**Calculated distance to the site's neighbours and change in volume per atom for point defects in crystals that contain tin**

Below are distance to the site's neighbours and change in volume per atom of 8 point defects in crystals that contain tin. All values were calculated with PBEsol using VASP.

```
crystal    crystal structure                                                             defect  mean distance to neighbours (Å)  change in volume (%)
Si3Sn5                    Cm                                                              20% C                             2.30               −16.821
HfSn3O8                 P2/m                                         Ga-doped, cell of 24 atoms                             2.01                −1.553
Rb2SnCl6               Fm-3m                                          K-doped, cell of 36 atoms                             3.55                −0.432
Si5GeSn4                 R3m                                                            6.67% P                             2.52                −0.294
Cu5AuSn6               P-3m1                                                           5.56% Sb                             2.75                 0.077
SnSiO4                  Cmmm  In-doped, +1% biaxial strain in the (001) plane, cell of 24 atoms                             2.10                 0.305
ZrMn2SnO6                 R3                                         Sb-doped, cell of 40 atoms                             2.17                 0.510
GeSn                    P3m1                     25% In, +1% biaxial strain in the (0001) plane                             2.79                 1.595
```

The change in volume per atom ranges from −16.821 % for Si3Sn5 with 20% C to 1.595 % for GeSn with 25% In. In this set, distance to the site's neighbours shows no clear dependence on change in volume per atom. For the remaining entries the mean change in volume per atom is 0.039 %, against −5.603 % for the 3 that contain silicon.